**Calculated minimum direct gap and electron affinity for films that contain aluminium**

I calculated the minimum direct gap and electron affinity for 13 films that contain aluminium with r2SCAN, using VASP, and put the results in the table below.

| crystal | crystal structure | film | minimum direct gap (eV) | electron affinity (eV) |
|---|---|---|---|---|
| AlGa4As5(11-20) | R3m | 8.1 Å | 1.746 | 3.971 |
| AlInTl2Se4(100) | I-42m | 4.0 Å | 1.396 | 4.471 |
| Al3GaP2N2(11-20) | P3m1 | 7.0 Å | 1.825 | 3.702 |
| Al2B3As5(100) | C2 | 4.1 Å | 0.728 | 4.255 |
| Al2AsP(110) | Pmn2_1 | 13.6 Å | 2.082 | 3.785 |
| LaAlO3(11-20) | R-3c | 8.0 Å | 4.400 | 2.058 |
| Al7As5N2(110) | – | 14 Å, N at the surface | 0.308 | 4.437 |
| AlGa2Sb2As(100) | Imm2 | 8.6 Å | 0.742 | 4.139 |
| Al3AsP2(010) | Imm2 | 17.6 Å | 1.874 | 4.388 |
| ScAlN2(010) | Pna2_1 | 10.3 Å | 3.027 | 1.728 |
| AlN(110) | zinc blende | 7.7 Å | 3.300 | 2.793 |
| ScAlIn2N4(010) | Cm | 3.4 Å | 2.105 | 2.815 |
| Al2InBP4(11-20) | P3m1 | 7.5 Å | 1.638 | 3.856 |

The minimum direct gap ranges from 0.308 eV for Al7As5N2(110) up to 4.400 eV for LaAlO3(11-20). The minimum direct gap and the electron affinity tend to move in opposite directions here. Where the minimum direct gap is larger, the electron affinity is usually smaller. It doesn't hold for Al3AsP2(010) and Al2InBP4(11-20). With 1.874 eV against 1.638 eV, Al3AsP2(010) has the larger minimum direct gap of the two, yet its electron affinity (4.388 eV) is larger than that of Al2InBP4(11-20) (3.856 eV).